The following table presents calculated values of the shear modulus and Poisson's ratio for 6 crystals of space group P422. The calculations were performed in the unnamed code with PBEsol.

\begin{tabular}{lrr}
\hline
crystal & shear modulus (GPa) & Poisson's ratio \\
\hline
Th8Cd3Cu & 28.6 & 0.3316 \\
Th8CdCu3 & 32.0 & 0.3233 \\
Ta8Ni3Pt & 96.6 & 0.3217 \\
Ta8NiPt3 & 105.4 & 0.3139 \\
Ta8BC3 & 158.7 & 0.2629 \\
Ta8B3C & 176.9 & 0.2317 \\
\hline
\end{tabular}

Sorting the table by Poisson's ratio yields the reverse of the order obtained by sorting by shear modulus. Of the crystals in the table, Th8Cd3Cu has the highest Poisson's ratio (0.3316) and Ta8B3C the lowest (0.2317).